The table below lists the maximum gap near the Fermi level and maximum atomic spin moment of 12 point defects in crystals that contain silicon, calculated with PBE+D3 in SIESTA 5.4.2. Prior to the calculations, each structure was relaxed with PBEsol.

<table>
<tr><th>crystal</th><th>crystal structure</th><th>defect</th><th>max. gap near the Fermi level (eV)</th><th>max. spin moment of an atom (μB)</th></tr>
<tr><td>Si3N4</td><td>P6_3/m</td><td>Si vacancy, cell of 27 atoms</td><td>3.34</td><td>0.912</td></tr>
<tr><td>MgZnSiO4</td><td>I2_12_12_1</td><td>Si vacancy, cell of 27 atoms</td><td>2.64</td><td>0.809</td></tr>
<tr><td>SiSn3O8</td><td>Cmmm</td><td>Sn vacancy (site 1 of 2), cell of 23 atoms</td><td>0.98</td><td>0.725</td></tr>
<tr><td>SiGe5N8</td><td>I-4</td><td>Ge vacancy (site 1 of 2), cell of 27 atoms</td><td>1.28</td><td>0.705</td></tr>
<tr><td>Si4SnC5</td><td>Cm</td><td>Si vacancy (site 4 of 4), cell of 29 atoms</td><td>0.53</td><td>0.628</td></tr>
<tr><td>Si5GeN8</td><td>R-3m</td><td>N interstitial, cell of 29 atoms</td><td>0.45</td><td>0.606</td></tr>
<tr><td>MgSiO3</td><td>R-3</td><td>Bi-doped, cell of 40 atoms</td><td>3.37</td><td>0.506</td></tr>
<tr><td>SiC3</td><td>R3m</td><td>C vacancy (next to 4 C), −0.75% biaxial strain in the (0001) plane, cell of 27 atoms</td><td>0.58</td><td>0.497</td></tr>
<tr><td>Si3Ge3N8</td><td>R3</td><td>N vacancy (next to 2 Ge and 1 Si), cell of 27 atoms</td><td>0.88</td><td>0.243</td></tr>
<tr><td>Mg2SiGeN4</td><td>Pc</td><td>Bi-doped, cell of 32 atoms</td><td>1.55</td><td>0.233</td></tr>
<tr><td>ZnCdSiO4</td><td>I2_12_12_1</td><td>In-doped, cell of 28 atoms</td><td>1.71</td><td>0.221</td></tr>
<tr><td>La2Si3N4O3</td><td>P-42_1m</td><td>16.7% B</td><td>2.48</td><td>0.172</td></tr>
</table>

Of all entries, Bi-doped MgSiO3 has the largest maximum gap near the Fermi level at 3.37 eV, while the N interstitial in Si5GeN8 has the smallest at 0.45 eV. Maximum gap near the Fermi level and maximum atomic spin moment do not appear to be related in any clear way here.